Formation energy, density and mean nearest-neighbour distance of crystals of three elements

The values in the following table, the formation energy, density and mean nearest-neighbour distance of 11 crystals of three elements, were obtained from PBE calculations in VASP 6.6.1. The mean atomic mass listed here follows from the formula and is not an outcome of the calculations.

| crystal | structure | formation energy (eV/atom) | mean atomic mass (u) | density (g/cm³) | mean nearest-neighbour distance (Å) |
|---|---|---|---|---|---|
| Li2AgF3 | I4/mmm | -2.14 | 29.79 | 4.051 | 2.0104 |
| MgCuO2 | P4/mmm | -1.61 | 29.96 | 5.207 | 2.1107 |
| Mg7Te6Se | R-3m | -0.86 | 72.48 | 4.668 | 2.9460 |
| NaAuCl2 | P4/mmm | -0.83 | 72.72 | 5.421 | 2.7651 |
| Ta5NbC6 | Cmmm | -0.65 | 89.14 | 13.175 | 2.2279 |
| VMo2N3 | Pmn2_1 | -0.64 | 47.48 | 8.132 | 2.1247 |
| TaWN2 | P-6m2 | -0.59 | 98.20 | 15.313 | 2.2143 |
| Ni2PtSi | Pmm2 | -0.34 | 85.14 | 11.529 | 2.4319 |
| GaB2P3 | I-4m2 | -0.23 | 30.71 | 3.539 | 2.0663 |
| HgPb3Te4 | R3m | -0.22 | 166.57 | 6.170 | 3.0268 |
| TiNbAl2 | P3m1 | -0.07 | 48.68 | 4.713 | 2.8322 |

The highest density belongs to TaWN2 (15.313 g/cm³) and the lowest to GaB2P3 (3.539 g/cm³). On the whole, the density is higher where the mean atomic mass is higher, although the rule is not strict. Not every pair fits, however. Compared with MgCuO2, Mg7Te6Se has the higher mean atomic mass, 72.48 u against 29.96 u, and still its density of 4.668 g/cm³ is lower than the 5.207 g/cm³ of MgCuO2. Comparing Mg7Te6Se with MgCuO2, the heavier atoms of Mg7Te6Se would by themselves raise its density, but they occupy more room, 25.78 Å³ per atom against 9.55 Å³. As density is the mean atomic mass over the volume per atom, this difference in volume is what makes Mg7Te6Se the less dense of the two.